## Table of band gap and effective hole mass for crystals with the half-Heusler structure

For this exercise we computed the band gap and effective hole mass of 7 crystals with the half-Heusler structure with LDA, using Elk, and collected the results in the following table. The structures entering these calculations come from an earlier relaxation with PBEsol. Unlike the other columns, the mean atomic mass was not calculated but simply follows from the formula of each crystal.

| crystal | mean atomic mass (u) | band gap (eV) | hole mass (mₑ) |
|---|---|---|---|
| CaHF | 20.03 | 4.4 | 2.122 |
| SrHF | 35.88 | 4.2 | 5.268 |
| MgHF | 14.77 | 4.0 | 0.808 |
| TiPtGe | 105.19 | 0.9 | 0.642 |
| TiNiSi | 44.88 | 0.8 | 1.166 |
| TiNiGe | 59.73 | 0.7 | 0.879 |
| VFeBi | 105.26 | 0.3 | 1.093 |

On the whole, the mean atomic mass falls as the band gap rises: where the band gap is larger, the mean atomic mass is usually lower. Contrary to this tendency, CaHF has a larger band gap than MgHF (4.4 eV against 4.0 eV), while its mean atomic mass is higher (20.03 u against 14.77 u).

Band gaps calculated with LDA are usually smaller than measured ones.